This entry gives the calculated elastic constant C33, elastic constant C44 and density for 9 crystals of space group I4_1/amd that contain oxygen, obtained with MACE-MPA-0 in MACE.

| crystal | C33 (GPa) | C44 (GPa) | density (g/cm³) |
|---|---|---|---|
| LaNO4 | 318 | 28 | 4.731 |
| TaAlO4 | 390 | 41 | 6.864 |
| ThGeO4 | 332 | 50 | 6.968 |
| TiO2 | 191 | 53 | 3.744 |
| ThSiO4 | 386 | 57 | 6.511 |
| TaGaO4 | 455 | 68 | 7.686 |
| MnZnO2 | 239 | 80 | 5.774 |
| HfSiO4 | 493 | 105 | 6.806 |
| TaBO4 | 637 | 159 | 7.835 |

The elastic constant C33 ranges from 191 GPa for TiO2 to 637 GPa for TaBO4. As a rule, the density is higher where the elastic constant C33 is higher, with some exceptions.

Compared with ThGeO4, HfSiO4 has a higher elastic constant C33 (493 GPa against 332 GPa) and still a density that is lower (6.806 g/cm³ against 6.968 g/cm³). Among the crystals that contain tantalum, 3 in number, the elastic constant C33 averages 494 GPa. Among the rest it averages 326 GPa.